The following table holds the Poisson's ratio and Young's modulus of 17 crystals of two elements. The values come from calculations in tblite with GFN1-xTB.

```json
[
  {"crystal": "MoSe3 (Cmcm)", "Poisson's ratio": 0.30, "Young's modulus (GPa)": 47.61},
  {"crystal": "ZrSe2 (P2_1/c)", "Poisson's ratio": 0.26, "Young's modulus (GPa)": 66.10},
  {"crystal": "Ge11Pb (P3m1)", "Poisson's ratio": 0.33, "Young's modulus (GPa)": 66.62},
  {"crystal": "Ge4Sn (R3m)", "Poisson's ratio": 0.32, "Young's modulus (GPa)": 71.10},
  {"crystal": "Si3Sn (R3m)", "Poisson's ratio": 0.31, "Young's modulus (GPa)": 84.44},
  {"crystal": "SiGe3 (Cm)", "Poisson's ratio": 0.28, "Young's modulus (GPa)": 94.86},
  {"crystal": "TiC (zinc blende)", "Poisson's ratio": 0.39, "Young's modulus (GPa)": 115.72},
  {"crystal": "CoSi (P2_13)", "Poisson's ratio": 0.33, "Young's modulus (GPa)": 198.10},
  {"crystal": "SiC (Imm2)", "Poisson's ratio": 0.27, "Young's modulus (GPa)": 259.40},
  {"crystal": "BAs (zinc blende)", "Poisson's ratio": 0.18, "Young's modulus (GPa)": 304.25},
  {"crystal": "BP (zinc blende)", "Poisson's ratio": 0.18, "Young's modulus (GPa)": 317.27},
  {"crystal": "BP (wurtzite)", "Poisson's ratio": 0.17, "Young's modulus (GPa)": 320.97},
  {"crystal": "TiIr7 (Fm-3m)", "Poisson's ratio": 0.22, "Young's modulus (GPa)": 325.05},
  {"crystal": "TiC (rock salt)", "Poisson's ratio": 0.28, "Young's modulus (GPa)": 360.09},
  {"crystal": "SiC2 (P3m1)", "Poisson's ratio": 0.25, "Young's modulus (GPa)": 388.01},
  {"crystal": "BN (zinc blende)", "Poisson's ratio": 0.15, "Young's modulus (GPa)": 824.57},
  {"crystal": "BN (wurtzite)", "Poisson's ratio": 0.14, "Young's modulus (GPa)": 827.10}
]
```

BN (wurtzite) shows the highest Young's modulus in the table, 827.10 GPa. The lowest Young's modulus, 47.61 GPa, belongs to MoSe3. As a tendency, the crystals with the higher Young's moduli have the lower Poisson's ratios. The tendency does not hold for CoSi compared with ZrSe2. Although the Young's modulus of CoSi is higher, at 198.10 GPa against 66.10 GPa, its Poisson's ratio of 0.33 is higher than the 0.26 of ZrSe2.